Table of band gaps for crystals that contain fluorine

Listed are 6 crystals that contain fluorine with their band gaps, as calculated in Quantum ESPRESSO with HSE06. The structures used here came from an earlier relaxation with r2SCAN. The mean atomic mass came from the formula, not from the calculations.

| crystal | structure | mean atomic mass (u) | band gap (eV) |
|---|---|---|---|
| Mg3CoF8 | C2/m | 24 | 4.521 |
| NaCaF3 | cubic perovskite | 24 | 7.067 |
| CaF2 | Pnnm | 26 | 8.912 |
| ScOF | P2_1/c | 27 | 6.326 |
| CaCdF4 | P4/mmm | 38 | 6.323 |
| MgBrF | P6_3/mmc | 41 | 5.171 |

In band gap, the table spanned 4.521 eV (Mg3CoF8) to 8.912 eV (CaF2). Across these crystals, the band gap showed no clear dependence on the mean atomic mass. A mean band gap of 7.434 eV was found for the 3 crystals that contain calcium, and of 5.339 eV for the others.